For a first look at crystals of three elements, the table shows the maximum atomic spin moments of 13 of them, as calculated with LDA in SIESTA 5.4.2. The crystal structures themselves come from an earlier relaxation with PBE, a separate method. Unlike the other columns, the mean atomic mass is not calculated from the crystal structure but from the formula alone.

| crystal | mean atomic mass (u) | max. spin moment of an atom (μB) |
|---|---|---|
| TiNb3Co4 (P4/mmm) | 70.29 | 0.191 |
| Mn7FeNi8 (Fmmm) | 56.87 | 3.408 |
| Mn2CoSi (F-43m) | 49.22 | 2.399 |
| HfAl3Co4 (Im-3m) | 61.90 | 0.000 |
| FeNi3Pt4 (P-4m2) | 126.53 | 2.932 |
| CsMo2O6 (Fd-3m) | 46.76 | 0.000 |
| Co2SiO4 (spinel) | 29.99 | 2.541 |
| V2ZnSe4 (spinel) | 69.02 | 2.086 |
| HfMnF6 (Fm-3m) | 43.43 | 4.619 |
| Co10AgPd3 (Pm) | 72.60 | 1.738 |
| CoCuS2 (P-6m2) | 46.65 | 1.493 |
| IrMoO4 (Cmmm) | 58.69 | 0.000 |
| Ni9PdPt2 (P4/mmm) | 85.40 | 0.707 |

The mean atomic mass is almost equal for TiNb3Co4 (70.29 u) and V2ZnSe4 (69.02 u). Their maximum atomic spin moment, however, differs clearly, with 0.191 μB for TiNb3Co4 and 2.086 μB for V2ZnSe4. The maximum atomic spin moment does not follow the mean atomic mass in any clear way for these crystals. On average, the maximum atomic spin moment is 3.475 μB for the 3 crystals that contain manganese and 1.169 μB for the remaining ones.